For 17 point defects in crystals that contain silicon I calculated the distance to the site's neighbours and change in volume per atom with LDA, using CP2K. The results are in the table below.

\begin{tabular}{lrrrr}
\hline
crystal & crystal structure & defect & mean distance to neighbours (Å) & change in volume (\%) \\
\hline
Si3Ge9Sn4 & P3m1 & 8.33\% In & 2.5556 & -0.078 \\
Si13Sn & R3 & Co-doped, cell of 28 atoms & 2.2415 & -1.619 \\
Co2NiSi6 & P-3m1 & 16.7\% In & 2.5583 & 9.707 \\
Si3Ge3Sn2 & P3m1 & 8.33\% Al, −1.5\% biaxial strain in the (0001) plane & 2.4754 & 0.510 \\
Si7Sn & P-4m2 & Ga-doped, cell of 32 atoms & 2.3754 & 0.411 \\
Si3Ge3N8 & Pm & C-doped, cell of 28 atoms & 1.8177 & 1.255 \\
SiSn & P3m1 & 16.7\% Mg & 2.8226 & 3.382 \\
Si3Pb3N8 & C2 & 6.25\% S & 2.2454 & 5.086 \\
SiGe2Pb & R3m & Bi-doped, cell of 28 atoms & 2.6855 & 0.973 \\
MgSiO3 & Imm2 & 25\% Al & 1.8685 & 2.379 \\
SiGe5 & P3m1 & 2.5\% Ga & 2.3878 & -0.013 \\
Si3GeO8 & P2/m & 16.7\% B & 1.8892 & 0.527 \\
Si4GeSn3 & P-43m & 6.25\% Ga & 2.5273 & 0.322 \\
SiGe & wurtzite & 12.5\% Ga & 2.3927 & 0.781 \\
Si4C & I-4m2 & 2.5\% Sb & 2.4507 & 1.169 \\
Si7Ge4SnC4 & P3m1 & 14.3\% Ga & 2.0741 & 1.793 \\
Si7GeC8 & R3m & 12.5\% N & 1.9047 & -0.789 \\
\hline
\end{tabular}

The largest change in volume per atom in the table belongs to Co2NiSi6 with 16.7% In (9.707 %), the smallest to Co-doped Si13Sn (-1.619 %). Change in volume per atom does not follow distance to the site's neighbours in any obvious way in these data. I would not tell Co2NiSi6 with 16.7% In and Si4GeSn3 with 6.25% Ga apart by distance to the site's neighbours (2.5583 Å and 2.5273 Å), but their change in volume per atom values, 9.707 % and 0.322 %, differ clearly. For the crystals that contain germanium, 10 in all, the change in volume per atom averages 0.528 %. For the remaining ones it averages 2.931 %.